## Crystals that contain platinum, density of states near the Fermi level and Fermi velocity

For 12 crystals that contain platinum I calculated the density of states near the Fermi level and Fermi velocity with PBE, running the calculations in Elk 10.4.9. The table lists the results. The mean atomic mass follows from the chemical formula alone, so it is not a computed result.

| crystal | mean atomic mass (u) | DOS within 0.2 eV of the Fermi level (states/eV per atom) | mean Fermi velocity (×10⁵ m/s) |
|---|---|---|---|
| CuPt (CsCl type) | 129.3 | 1.05 | 3.07 |
| GaPt3 (Cu3Au type) | 163.7 | 0.68 | 3.38 |
| NiPtW2 (Pmmm) | 155.4 | 0.82 | 3.46 |
| AlPt3 (Cu3Au type) | 153.1 | 0.70 | 3.74 |
| CdPt3 (Cu3Au type) | 174.4 | 0.95 | 4.19 |
| PtW (P4/mmm) | 189.5 | 0.79 | 4.41 |
| ZnPtSe2 (P-3m1) | 104.6 | 0.52 | 5.09 |
| PtW3 (Cu3Au type) | 186.7 | 0.77 | 6.08 |
| Cu3Pt (Pmmm) | 96.4 | 0.37 | 6.83 |
| PtSi (NiAs type) | 111.6 | 0.37 | 8.54 |
| PtSi (CsCl type) | 111.6 | 0.35 | 9.18 |
| ZnPt (P4/mmm) | 130.2 | 0.23 | 10.80 |

Most crystals with a higher density of states near the Fermi level come out with a lower Fermi velocity. Against this tendency, the Fermi velocity of CdPt3 (4.19 ×10⁵ m/s) is higher than that of GaPt3 (3.38 ×10⁵ m/s), although CdPt3 has a higher density of states near the Fermi level (0.95 states/eV per atom against 0.68 states/eV per atom). The Fermi velocity is highest for ZnPt, at 10.80 ×10⁵ m/s, and lowest for CuPt, at 3.07 ×10⁵ m/s.